We calculated the density, mean nearest-neighbour distance and formation energy of 13 crystals that contain germanium with MS2, using VASP. The table collects the results. Mean atomic mass comes straight from the formula, not from the calculations.

| crystal | density (g/cm³) | mean nearest-neighbour distance (Å) | mean atomic mass (u) | formation energy (eV/atom) |
|---|---|---|---|---|
| Si4GeSn2C5 (Pm) | 5.1 | 1.98 | 40.2 | 0.2033 |
| CaGeSn2O6 (P4/mmm) | 5.7 | 2.17 | 44.6 | -1.7476 |
| SiGe (wurtzite) | 3.9 | 2.40 | 50.4 | 0.0595 |
| GeS (rock salt) | 4.5 | 2.69 | 52.3 | -0.1841 |
| CoSiGe (half-Heusler) | 6.6 | 2.35 | 53.2 | -0.2109 |
| Si4Ge4SnC (R3m) | 4.3 | 2.28 | 53.4 | 0.3353 |
| Si3Ge5 (Pm) | 4.3 | 2.40 | 55.9 | 0.0265 |
| Si3Ge5 (P3m1) | 4.3 | 2.40 | 55.9 | 0.0392 |
| GeSe (rock salt) | 5.8 | 2.79 | 75.8 | -0.1875 |
| Ti2W2Si3Ge (Pmm2) | 8.8 | 2.60 | 77.5 | -0.2003 |
| SrPd2Ge2 (I4/mmm) | 7.5 | 2.68 | 89.1 | -0.7347 |
| Ge5Sn3 (Pm) | 5.5 | 2.56 | 89.9 | 0.0918 |
| GeTe (rock salt) | 6.5 | 2.95 | 100.1 | -0.0800 |

- The formation energy ranges from -1.7476 eV/atom for CaGeSn2O6 up to 0.3353 eV/atom for Si4Ge4SnC.
- Crystals with a higher formation energy mostly have a lower density.
- Compare Si4GeSn2C5 and Si3Ge5 (Pm). The formation energy of Si4GeSn2C5 is higher, 0.2033 eV/atom against 0.0265 eV/atom, but its density is higher: 5.1 g/cm³ against 4.3 g/cm³.
- Compare Ti2W2Si3Ge with CaGeSn2O6 as well. The formation energy is higher for Ti2W2Si3Ge (-0.2003 eV/atom) than for CaGeSn2O6 (-1.7476 eV/atom), and still the density of Ti2W2Si3Ge is higher: 8.8 g/cm³ against 5.7 g/cm³.
- If we group by whether the crystals contain silicon, the 7 that do average 0.0361 eV/atom in formation energy, and the others -0.4737 eV/atom.
- The formation energy does not change monotonically down the group: GeS -0.1841 eV/atom, GeSe -0.1875 eV/atom, GeTe -0.0800 eV/atom.

Some of these crystals exist only on paper, and calculations like these do not tell whether all of them can be made.